Calculated density and mean nearest-neighbour distance, crystals of space group Pm that contain nitrogen

The table covers 10 crystals of space group Pm that contain nitrogen. Their density and mean nearest-neighbour distance were not measured but calculated, using MACE-MPA-0 as implemented in MACE. The mean atomic mass in the table was not a result of the calculations but followed from the formula.

| crystal | mean atomic mass (u) | density (g/cm³) | mean nearest-neighbour distance (Å) |
|---|---|---|---|
| Ta7NbC2N2 | 118 | 14.36 | 2.168 |
| TaNbN2 | 75 | 11.02 | 2.068 |
| TaNb3N4 | 64 | 8.39 | 2.044 |
| ZrTiMoN3 | 46 | 7.10 | 2.109 |
| ScGa3In4N8 | 52 | 6.02 | 2.033 |
| AlGaIn2N4 | 48 | 5.93 | 1.987 |
| HfSi2GeSn2N8 | 47 | 5.69 | 1.851 |
| In3AsPN | 77 | 5.52 | 2.378 |
| ScGa2InN4 | 44 | 5.50 | 2.008 |
| ZrSi4GeN8 | 28 | 3.84 | 1.770 |

At the two ends of the range of mean nearest-neighbour distance stood In3AsPN with 2.378 Å and ZrSi4GeN8 with 1.770 Å. A higher mean atomic mass tended to go with a larger mean nearest-neighbour distance in this table. ScGa3In4N8 and ZrTiMoN3 did not fit this. The mean atomic mass of ScGa3In4N8 was higher (52 u against 46 u), but its mean nearest-neighbour distance, 2.033 Å, was smaller than the 2.109 Å of ZrTiMoN3. Another exception was found for HfSi2GeSn2N8, which had a higher mean atomic mass than ScGa2InN4 (47 u and 44 u) but a mean nearest-neighbour distance that was smaller (1.851 Å and 2.008 Å).

Whether every crystal in this data set can be made was not shown by these calculations. Some are known only on paper.